The table lists linear thermal expansion coefficient at 300 K and transverse speed of sound for 16 crystals of three elements, calculated with PBEsol in VASP 6.6.1.

```
crystal                linear thermal expansion at 300 K (×10⁻⁶/K)  transverse speed of sound (km/s)
BaFe2P2 (I4/mmm)                                               8.8                              3.23
ScBO3 (R-3c)                                                   4.7                              4.83
Ca2AsI (R-3m)                                                 20.0                              2.32
LuNi2Sn (Heusler)                                             14.7                              2.09
KCdBi (P4/nmm)                                                26.4                              1.33
Li2HgI4 (P-42m)                                               28.1                              1.03
Cd2HgS3 (Imm2)                                                 3.1                              1.71
LiCdAs (half-Heusler)                                         15.9                              2.47
LaFe2P2 (I4/mmm)                                               7.8                              3.54
NbAsP (Cm)                                                     6.1                              3.97
NiAsSe (P2_13)                                                 9.7                              2.94
TaMoN (P4/nmm)                                                 5.0                              3.72
AgBiS2 (R-3m)                                                 19.2                              1.67
AlCuRu (half-Heusler)                                          9.6                              1.44
Na5Li3Te4 (P-43m)                                             27.7                              1.82
LuTiRu2 (Heusler)                                              8.4                              2.62
```

A higher transverse speed of sound tends to go with a smaller linear thermal expansion coefficient at 300 K. BaFe2P2 and Cd2HgS3 break the pattern. The transverse speed of sound of BaFe2P2 is higher (3.23 km/s against 1.71 km/s), but its linear thermal expansion coefficient at 300 K is larger (8.8 ×10⁻⁶/K against 3.1 ×10⁻⁶/K). The tendency also fails for Ca2AsI and AlCuRu. Although the transverse speed of sound of Ca2AsI is higher (2.32 km/s against 1.44 km/s), its linear thermal expansion coefficient at 300 K is larger (20.0 ×10⁻⁶/K against 9.6 ×10⁻⁶/K). Mean transverse speed of sound: 3.58 km/s for the 3 crystals that contain phosphorus, 2.31 km/s for the rest. The highest transverse speed of sound belongs to ScBO3 (4.83 km/s), the lowest to Li2HgI4 (1.03 km/s).